## Calculated mean nearest-neighbour distance and band gap of crystals that contain phosphorus

The table lists mean nearest-neighbour distance and band gap for 7 crystals that contain phosphorus. All values were calculated with BLYP in VASP 6.6.1. The band gaps here come from BLYP. Such band gaps are usually smaller than measured ones.

| crystal | mean nearest-neighbour distance (Å) | band gap (eV) |
|---|---|---|
| Ta5NbP6 (P-6) | 2.484 | 0.00 |
| ThP2 (P4/nmm) | 2.921 | 0.00 |
| Li2Zn2AsP (P-4m2) | 2.571 | 0.66 |
| BP (wurtzite) | 1.984 | 1.55 |
| BP (zinc blende) | 1.989 | 1.58 |
| AgPN2 (I-42d) | 1.863 | 1.86 |
| AlP (wurtzite) | 2.407 | 2.17 |

Where the mean nearest-neighbour distance is larger, the band gap is mostly smaller. AlP and BP (wurtzite) break the trend. The mean nearest-neighbour distance is larger for AlP (2.407 Å) than for BP (wurtzite) (1.984 Å). The band gap is larger for AlP (2.17 eV) than for BP (wurtzite) (1.55 eV).